### Computed Fermi velocity, longitudinal speed of sound, band gap and mean nearest-neighbour distance for crystals of four elements

Below: Fermi velocity, longitudinal speed of sound, band gap and mean nearest-neighbour distance for 6 crystals of four elements, as calculated with PBE in CP2K.

| crystal | structure | mean Fermi velocity (×10⁵ m/s) | longitudinal speed of sound (km/s) | band gap (eV) | mean nearest-neighbour distance (Å) |
|---|---|---|---|---|---|
| AlTlSeS | P4/mmm | 7.6 | 3.5 | 0.00 | 2.818 |
| PtIrWMo | Pmm2 | 5.3 | 5.5 | 0.00 | 2.752 |
| LaYMgOs | F-43m | 4.6 | 3.6 | 0.00 | 3.156 |
| WMoSiC | P3m1 | 4.2 | 6.8 | 0.00 | 2.291 |
| MnAlCoSi | F-43m | 3.1 | 7.6 | 0.00 | 2.434 |
| TiAlCoPt | Pmmm | 2.6 | 5.4 | 0.00 | 2.625 |

MnAlCoSi came out with the highest longitudinal speed of sound (7.6 km/s), while AlTlSeS had the lowest longitudinal speed of sound (3.5 km/s). A higher longitudinal speed of sound tended to go with a smaller mean nearest-neighbour distance in this table. One case ran the other way: PtIrWMo, with the higher longitudinal speed of sound (5.5 km/s against 5.4 km/s for TiAlCoPt), had a mean nearest-neighbour distance of 2.752 Å, larger than the 2.625 Å of TiAlCoPt. Calculated with PBE, band gaps tend to fall below measured ones.